For this exercise, 10 crystals of three elements were calculated with B3LYP in PySCF, and the table gives their minimum direct gaps. The crystal structures used here had been relaxed beforehand with PBEsol. Keep in mind that the mean atomic mass needs no calculation of this kind, since the formula alone fixes it.

```json
[
  {"crystal": "CdHg2Se3 (Imm2)", "minimum direct gap (eV)": 0.351, "mean atomic mass (u)": 125.1},
  {"crystal": "HgCdTe2 (R3m)", "minimum direct gap (eV)": 0.711, "mean atomic mass (u)": 142.1},
  {"crystal": "Cd2TeSe (R3m)", "minimum direct gap (eV)": 1.254, "mean atomic mass (u)": 107.8},
  {"crystal": "Cd2TeSe (P-4m2)", "minimum direct gap (eV)": 1.567, "mean atomic mass (u)": 107.8},
  {"crystal": "ZnCdSe2 (P3m1)", "minimum direct gap (eV)": 1.934, "mean atomic mass (u)": 83.9},
  {"crystal": "Ga2InP3 (P3m1)", "minimum direct gap (eV)": 2.125, "mean atomic mass (u)": 57.9},
  {"crystal": "CdPbTe2 (R3m)", "minimum direct gap (eV)": 2.399, "mean atomic mass (u)": 143.7},
  {"crystal": "Al4As3P (P-43m)", "minimum direct gap (eV)": 2.799, "mean atomic mass (u)": 45.5},
  {"crystal": "PbTiO3 (P4mm)", "minimum direct gap (eV)": 3.806, "mean atomic mass (u)": 60.6},
  {"crystal": "RbAlH4 (I-4m2)", "minimum direct gap (eV)": 5.866, "mean atomic mass (u)": 19.4}
]
```

On the whole, the minimum direct gap decreases as the mean atomic mass increases. Check CdPbTe2 and Cd2TeSe (R3m) for yourself. CdPbTe2 has the higher mean atomic mass (143.7 u, against 107.8 u for Cd2TeSe (R3m)), yet its minimum direct gap (2.399 eV) is larger than that of Cd2TeSe (R3m) (1.254 eV). Of the crystals in the table, RbAlH4 has the largest minimum direct gap, 5.866 eV, and CdHg2Se3 the smallest, 0.351 eV.